I ran 8 crystals that contain arsenic through GPAW at the PBEsol level. The table gives their mean nearest-neighbour distance and density. The mean atomic mass only depends on the formula. It isn't one of the calculated values.

| crystal | structure | mean nearest-neighbour distance (Å) | mean atomic mass (u) | density (g/cm³) |
|---|---|---|---|---|
| SrAs2S6 | P-31m | 2.425 | 48 | 3.4 |
| Sn3As2 | Pn-3m | 2.893 | 101 | 5.6 |
| B2AsN | P-4m2 | 1.772 | 28 | 4.9 |
| TlAs | CsCl type | 3.110 | 140 | 10.0 |
| ZrCoAs | half-Heusler | 2.498 | 75 | 7.8 |
| Cd4GeSn3As8 | C2 | 2.566 | 92 | 5.7 |
| Li4Fe4BiAs3 | P4mm | 2.479 | 57 | 6.3 |
| SrMgCuAs2 | P3m1 | 2.662 | 65 | 4.8 |

Crystals with a larger mean nearest-neighbour distance mostly have a higher mean atomic mass as well. It's a tendency, not a rule. The trend breaks for SrMgCuAs2 and ZrCoAs. Their mean nearest-neighbour distances are 2.662 Å and 2.498 Å, their mean atomic masses 65 u and 75 u. So SrMgCuAs2 has the larger mean nearest-neighbour distance but a lower mean atomic mass. For mean nearest-neighbour distance, TlAs is at the top with 3.110 Å. B2AsN is at the bottom with 1.772 Å.